For 9 single layers, we calculated the work function and net spin moment per atom with PBEsol, using SIESTA 5.4.2, and gathered the results in the table.

| crystal | work function (eV) | net moment per atom (μB) |
|---|---|---|
| CdNi3O4 | 4.276 | 0.39 |
| CoPtBr4 | 4.961 | 0.51 |
| FePS3 | 5.004 | 0.62 |
| MnPS3 | 5.185 | 0.95 |
| CrTe2 | 5.215 | 0.80 |
| CoBr2 | 5.436 | 0.98 |
| CoPdBr4 | 5.448 | 0.58 |
| CoNiBr4 | 5.704 | 0.83 |
| MnCoBr4 | 5.728 | 1.31 |

Of all the crystals here, MnCoBr4 has the largest net spin moment per atom (1.31 μB) and CdNi3O4 the smallest (0.39 μB). There is a clear tendency here for a larger net spin moment per atom to come with a larger work function. MnPS3 and CoPdBr4 go against this trend. MnPS3 has the larger net spin moment per atom (0.95 μB against 0.58 μB), yet its work function is smaller, at 5.185 eV against 5.448 eV.